**Calculated elastic constant C12, maximum zone-centre phonon frequency without LO shift and Debye temperature for a set of crystals with the Heusler structure**

The elastic constant C12, maximum zone-centre phonon frequency without LO shift and Debye temperature of 13 crystals with the Heusler structure were determined by PBE calculations in CP2K 2026.2 and are presented below.

| crystal | C12 (GPa) | max. phonon at Γ, no LO shift (cm⁻¹) | elastic Debye temperature (K) |
|---|---|---|---|
| VAlFe2 | 125.24 | 377 | 661.4 |
| NbAlFe2 | 125.43 | 330 | 581.0 |
| Al2CoRu | 124.74 | 346 | 567.8 |
| Al2RhRu | 119.17 | 334 | 538.8 |
| Al2CoCu | 130.71 | 310 | 472.0 |
| AlRu2Mo | 207.41 | 306 | 413.5 |
| NbWMo2 | 152.19 | 245 | 401.8 |
| AlOs2Mo | 223.83 | 312 | 388.4 |
| TiNbRu2 | 189.65 | 210 | 361.0 |
| TiTaRu2 | 193.50 | 215 | 345.6 |
| Ti2NbPt | 116.20 | 240 | 345.3 |
| LiIn2Ru | 82.05 | 327 | 282.6 |
| Hf2NiRu | 118.21 | 160 | 259.0 |

A higher Debye temperature is, for the most part, accompanied by a higher maximum zone-centre phonon frequency without LO shift. One departure from the trend concerns NbWMo2 and LiIn2Ru: the Debye temperature of NbWMo2 is higher (401.8 K versus 282.6 K), yet its maximum zone-centre phonon frequency without LO shift (245 cm⁻¹) is lower than that of LiIn2Ru (327 cm⁻¹). Another deviation is found for AlRu2Mo relative to AlOs2Mo. Despite a higher Debye temperature (413.5 K versus 388.4 K), AlRu2Mo has a maximum zone-centre phonon frequency without LO shift of 306 cm⁻¹, which is lower than the 312 cm⁻¹ obtained for AlOs2Mo. The mean maximum zone-centre phonon frequency without LO shift is 331 cm⁻¹ for the 7 crystals that contain aluminium and 233 cm⁻¹ for all others. Of all entries, VAlFe2 shows the highest maximum zone-centre phonon frequency without LO shift, 377 cm⁻¹, whereas the maximum zone-centre phonon frequency without LO shift of Hf2NiRu, 160 cm⁻¹, is the lowest.